Listed here are 11 crystals with the spinel structure that contain selenium with their lattice parameter a, density and band gap, all calculated with PBEsol using Quantum ESPRESSO.

| crystal | a (Å) | density (g/cm³) | band gap (eV) |
|---|---|---|---|
| FeNi2Se4 | 9.768 | 7.0 | 0.00 |
| Mn2ZnSe4 | 10.456 | 5.7 | 0.00 |
| CaCo2Se4 | 10.508 | 5.4 | 0.55 |
| ZnAl2Se4 | 10.550 | 4.9 | 1.49 |
| MgCr2Se4 | 10.607 | 4.9 | 0.71 |
| Cr2CdSe4 | 10.683 | 5.8 | 0.16 |
| MgAl2Se4 | 10.732 | 4.2 | 1.68 |
| Zr2CuSe4 | 10.776 | 6.0 | 0.00 |
| Zr2AuSe4 | 11.048 | 6.8 | 0.00 |
| MgSc2Se4 | 11.088 | 4.2 | 1.00 |
| Y2MgSe4 | 11.537 | 4.5 | 1.22 |

For the 4 crystals that contain magnesium, the density averages 4.5 g/cm³. The remaining entries average 5.9 g/cm³. Crystals with a higher density tend to have a smaller band gap. Compare ZnAl2Se4 with MgSc2Se4: the density is 4.9 g/cm³ for ZnAl2Se4 and 4.2 g/cm³ for MgSc2Se4, so higher for ZnAl2Se4, whereas the band gap of ZnAl2Se4, 1.49 eV, is larger than that of MgSc2Se4, 1.00 eV.